## Computed density and mean nearest-neighbour distance for selected crystals of space group Immm

We calculated the density and mean nearest-neighbour distance for 10 crystals of space group Immm with SevenNet-l3i5 in SevenNet. The results are given in the table. The mean atomic mass in the table was not a result of the calculations but followed directly from the formula.

| crystal | density (g/cm³) | mean atomic mass (u) | mean nearest-neighbour distance (Å) |
|---|---|---|---|
| Sc2AlN3 | 4.1 | 26 | 2.1382 |
| MoPb3O8 | 7.9 | 70 | 2.0543 |
| AlInCu2F8 | 4.2 | 35 | 1.9496 |
| Ir3RuO8 | 10.2 | 67 | 1.9781 |
| Zr3GeO8 | 5.3 | 40 | 2.0060 |
| Hf2TiC3 | 10.3 | 73 | 2.2489 |
| Zr3HfO8 | 6.1 | 48 | 2.1099 |
| ScSbTe3 | 5.8 | 110 | 2.9525 |
| SiGe3O8 | 5.6 | 31 | 1.8434 |
| Hf2TiO6 | 8.9 | 56 | 2.1363 |

In this set, the density ranged from 4.1 g/cm³ for Sc2AlN3 to 10.3 g/cm³ for Hf2TiC3. As a rule, though not without exceptions, the crystals with the higher density were also those with the higher mean atomic mass. This did not hold for Ir3RuO8 and ScSbTe3. Although the density was higher for Ir3RuO8 (10.2 g/cm³) than for ScSbTe3 (5.8 g/cm³), the mean atomic mass of Ir3RuO8 (67 u) was lower than that of ScSbTe3 (110 u). We found ScSbTe3 to be less dense than Ir3RuO8 even though its atoms were heavier. Its volume per atom was 31.22 Å³, compared with 10.95 Å³ for Ir3RuO8. Because density is the mean atomic mass divided by this volume, the larger volume of ScSbTe3 accounted for the result. We split the table into the 3 crystals that contain hafnium and the others. The mean density was 8.4 g/cm³ for the first group and 6.2 g/cm³ for the second.